Calculations with SevenNet-l3i5 in SevenNet 0.13.0 supply the maximum zone-centre phonon frequency without LO shift, Young's modulus and longitudinal speed of sound of 9 crystals of space group P2/m, and these values make up the table below.

```
crystal     max. phonon at Γ, no LO shift (cm⁻¹)  Young's modulus (GPa)  longitudinal speed of sound (km/s)
CoNiPt2                                    269.0                    204                               4.720
CoCuAu2Sn4                                 181.4                     57                               3.314
TiMo3                                      219.3                    109                               5.499
Fe2CoNi                                    326.3                    200                               6.184
Mn2FeNi                                    332.9                    247                               6.311
YAl2InN4                                   672.3                    228                               7.264
Mn3Co2Pt5                                  274.9                    192                               4.253
Fe2NiRu                                    277.0                    171                               5.886
LuScF6                                     481.0                    109                               5.352
```

The Young's modulus ranges from 57 GPa for CoCuAu2Sn4 to 247 GPa for Mn2FeNi. On the whole, crystals with a higher longitudinal speed of sound also have a higher Young's modulus. One exception is Fe2NiRu. Its longitudinal speed of sound of 5.886 km/s exceeds the 4.720 km/s of CoNiPt2, while its Young's modulus, at 171 GPa, is lower than that of CoNiPt2, at 204 GPa. The mean Young's modulus is 206 GPa among the 4 crystals that contain nickel and 139 GPa among the rest.